The following 8 nickel-doped crystals were calculated with PBEsol, using Quantum ESPRESSO. For each crystal the table shows the distance to the site's neighbours and change in volume per atom.

```json
[
  {"crystal": "SrTiO3", "crystal structure": "cubic perovskite", "defect": "Ni-doped, cell of 35 atoms", "mean distance to neighbours (Å)": 1.88, "change in volume (%)": -1.882},
  {"crystal": "GaInPt", "crystal structure": "half-Heusler", "defect": "Ni-doped, cell of 24 atoms", "mean distance to neighbours (Å)": 2.56, "change in volume (%)": -1.736},
  {"crystal": "Al2Rh", "crystal structure": "antifluorite", "defect": "Ni-doped, cell of 24 atoms", "mean distance to neighbours (Å)": 2.47, "change in volume (%)": -1.095},
  {"crystal": "Zr2Rh", "crystal structure": "I4/mcm", "defect": "Ni-doped, cell of 24 atoms", "mean distance to neighbours (Å)": 2.73, "change in volume (%)": -1.022},
  {"crystal": "VCr", "crystal structure": "CsCl type", "defect": "Ni-doped, cell of 32 atoms", "mean distance to neighbours (Å)": 2.51, "change in volume (%)": -0.139},
  {"crystal": "WSiGe", "crystal structure": "P4/nmm", "defect": "Ni-doped, cell of 24 atoms", "mean distance to neighbours (Å)": 2.60, "change in volume (%)": -0.109},
  {"crystal": "V6CoIr", "crystal structure": "Pm-3", "defect": "Ni-doped, cell of 32 atoms", "mean distance to neighbours (Å)": 2.61, "change in volume (%)": 0.135},
  {"crystal": "KIn9Co2", "crystal structure": "P6/mmm", "defect": "Ni-doped, cell of 24 atoms", "mean distance to neighbours (Å)": 2.73, "change in volume (%)": 0.479}
]
```

Crystals with a larger change in volume per atom mostly have a larger distance to the site's neighbours as well, though this is a tendency and not a strict rule. Ni-doped WSiGe and Ni-doped Zr2Rh go against this trend. Ni-doped WSiGe has the larger change in volume per atom of the two (−0.109 % against −1.022 %), yet its distance to the site's neighbours (2.60 Å) is smaller than that of Ni-doped Zr2Rh (2.73 Å).